## Elastic constant C12, formation energy, longitudinal speed of sound and lattice parameter a of crystals with the Heusler structure

For 15 crystals with the Heusler structure, the elastic constant C12, formation energy, longitudinal speed of sound and lattice parameter a given below were obtained from PBEsol calculations performed with GPAW.

```
crystal  C12 (GPa)  formation energy (eV/atom)  longitudinal speed of sound (km/s)  a (Å)
Al2NiRu        157                     -0.6669                               6.687  5.850
LiGa2Ni         89                     -0.4069                               5.106  5.850
Ni2AgGe        174                     -0.0501                               4.424  5.883
MgNi2Sn        114                     -0.3062                               5.137  6.087
AlOs2Mo        235                     -0.1032                               5.592  6.093
FeRu2Sn        177                      0.0036                               5.726  6.149
LiAlAg2         76                     -0.2639                               4.481  6.248
LiMg2Pt         63                     -0.5849                               4.400  6.375
LuTlCu2         86                     -0.1948                               3.529  6.497
ZnPd2Bi        118                     -0.2567                               3.455  6.501
CaCdAu2         72                     -0.5549                               3.061  6.879
Lu2MgAl         52                     -0.2394                               3.942  7.101
KNa2P           17                     -0.2817                               4.646  7.162
KNa2Sb          14                     -0.4406                               3.596  7.674
KNa2Bi          13                     -0.4083                               2.899  7.833
```

The highest elastic constant C12 in the table is that of AlOs2Mo, at 235 GPa, whereas KNa2Bi, at 13 GPa, has the lowest. In general, a higher elastic constant C12 is accompanied by a smaller lattice parameter a. One departure from the trend involves FeRu2Sn and LiGa2Ni: FeRu2Sn has the higher elastic constant C12 of the two (177 GPa versus 89 GPa) but the larger lattice parameter a (6.149 Å versus 5.850 Å).